Calculations with mBJ in VASP 6.6.1 provided the maximum atomic spin moment and gap between filled and empty levels of 11 point defects in crystals that contain germanium, which are listed in the table below. The crystal structures used in these calculations had previously been relaxed with PBEsol.

\begin{tabular}{lrrrr}
\hline
crystal & crystal structure & defect & max. spin moment of an atom (μB) & gap between filled and empty levels (eV) \\
\hline
GePbB2O6 & R-3 & Zn-doped, cell of 40 atoms & 0.20 & 0.000 \\
SiGeN2O & Cm & Sb-doped, cell of 30 atoms & 0.24 & 1.601 \\
KAlGeO4 & P31c & Bi-doped, cell of 42 atoms & 0.28 & 2.046 \\
Si3Ge3N8 & R-3m & 12.5\% C & 0.36 & 0.000 \\
SiGe2Sn3N8 & Pm & 12.5\% C & 0.40 & 1.291 \\
Ge3N4 & P31c & C-doped, cell of 28 atoms & 0.44 & 2.818 \\
Ge2SiN4 & Cc & In-doped, cell of 28 atoms & 0.49 & 0.278 \\
Zn2SiGeN4 & Pc & Si vacancy, cell of 31 atoms & 0.60 & 1.740 \\
GeO2 & P3\_221 & 16.7\% N & 0.61 & 4.414 \\
ZrGePb2O6 & I4mm & 16.7\% N & 0.70 & 0.000 \\
GeSnO4 & Pmn2\_1 & Sn vacancy, cell of 23 atoms & 0.78 & 1.073 \\
\hline
\end{tabular}

Among these crystals, the Sn vacancy in GeSnO4 has the largest maximum atomic spin moment, at 0.78 μB, and Zn-doped GePbB2O6 the smallest, at 0.20 μB. Within this set, the gap between filled and empty levels does not follow the maximum atomic spin moment in any clear way.